**Calculated maximum zone-centre phonon frequency without LO shift, minimum direct gap and minimum optical phonon frequency for crystals that contain selenium**

For 10 crystals that contain selenium, the maximum zone-centre phonon frequency without LO shift, minimum direct gap and minimum optical phonon frequency were calculated with r2SCAN, using the unnamed plane-wave code. The results are collected in the table that follows.

| crystal | max. phonon at Γ, no LO shift (cm⁻¹) | minimum direct gap (eV) | min. optical phonon at Γ (cm⁻¹) |
|---|---|---|---|
| AlAgHg2Se4 (I-42m) | 341.78 | 0.43 | 19 |
| MgPb3Te2Se2 (R3m) | 211.73 | 1.04 | 36 |
| Zn4Se3S (P-6m2) | 280.28 | 1.07 | -103 |
| Cd3Se2S (P3m1) | 288.05 | 1.12 | 22 |
| Zn2Cd2Te3Se (C2) | 195.51 | 1.30 | 45 |
| MgPbTeSe (R3m) | 201.14 | 1.44 | 57 |
| GeSnSe4 (I-4) | 282.35 | 1.86 | 51 |
| MgCdSe2 (P3m1) | 274.57 | 1.91 | 46 |
| Na3TaSe4 (I-43m) | 267.87 | 1.97 | 58 |
| Be4SeS3 (P-43m) | 662.26 | 3.12 | 189 |

The spread in minimum optical phonon frequency is bounded by Zn4Se3S, at -103 cm⁻¹, and Be4SeS3, at 189 cm⁻¹. Crystals with a higher minimum optical phonon frequency tend, on the whole, to have a larger minimum direct gap as well. One departure from the rule concerns MgPbTeSe and MgCdSe2. Although MgPbTeSe has the higher minimum optical phonon frequency (57 cm⁻¹, compared with 46 cm⁻¹), its minimum direct gap of 1.44 eV is smaller than the 1.91 eV of MgCdSe2.

A negative entry among the phonon frequencies above should be read as an imaginary frequency. Such a frequency shows that the crystal is not stable in the arrangement considered here.